Computed bulk modulus, maximum zone-centre phonon frequency without LO shift, Fermi velocity and mean nearest-neighbour distance for crystals that contain silver

For 13 crystals that contain silver, the table gives the bulk modulus, maximum zone-centre phonon frequency without LO shift, Fermi velocity and mean nearest-neighbour distance. These are calculated values, obtained with PBEsol in the unnamed code. One caution: calculations of this type do not show which of these crystals can be made, and some of them exist only on paper.

\begin{tabular}{lrrrr}
\hline
crystal & bulk modulus (GPa) & max. phonon at Γ, no LO shift (cm⁻¹) & mean Fermi velocity (×10⁵ m/s) & mean nearest-neighbour distance (Å) \\
\hline
AlCu2Ag (Heusler) & 139 & 248.48 & 12.488 & 2.60 \\
CdAg2Au (P-3m1) & 118 & 166.18 & 11.368 & 2.89 \\
InAgAu2 (I-4m2) & 128 & 145.75 & 10.905 & 2.89 \\
In2CuAg (P-3m1) & 77 & 203.36 & 10.423 & 2.66 \\
AgMo (R-3m) & 195 & 203.30 & 5.921 & 2.74 \\
Ti2CuAg (P4mm) & 140 & 304.18 & 3.850 & 2.66 \\
TiAgRuW (P4mm) & 183 & 259.95 & 3.432 & 2.66 \\
TiCuAg (P3m1) & 126 & 242.70 & 3.371 & 2.68 \\
NiAg (R-3m) & 162 & 249.93 & 3.141 & 2.66 \\
Co2AgMo (P4/mmm) & 237 & 264.79 & 2.294 & 2.57 \\
TiAgRhRu (F-43m) & 211 & 207.74 & 2.260 & 2.67 \\
CoCuAgMo (F-43m) & 204 & 222.13 & 1.908 & 2.58 \\
AlCo2Ag (P4/mmm) & 173 & 304.71 & 1.863 & 2.60 \\
\hline
\end{tabular}

Of all the crystals listed, AlCo2Ag has the highest maximum zone-centre phonon frequency without LO shift (304.71 cm⁻¹) and InAgAu2 the lowest (145.75 cm⁻¹). On the whole, a higher maximum zone-centre phonon frequency without LO shift goes with a smaller mean nearest-neighbour distance, but not in every case. One exception is Ti2CuAg, with a maximum zone-centre phonon frequency without LO shift of 304.18 cm⁻¹ and a mean nearest-neighbour distance of 2.66 Å, compared with CoCuAgMo, with a maximum zone-centre phonon frequency without LO shift of 222.13 cm⁻¹ and a mean nearest-neighbour distance of 2.58 Å. Its maximum zone-centre phonon frequency without LO shift is higher, but its mean nearest-neighbour distance is larger. Comparing TiCuAg with In2CuAg gives a further exception. The maximum zone-centre phonon frequency without LO shift is higher for TiCuAg (242.70 cm⁻¹ against 203.36 cm⁻¹), but the mean nearest-neighbour distance of TiCuAg is larger (2.68 Å against 2.66 Å).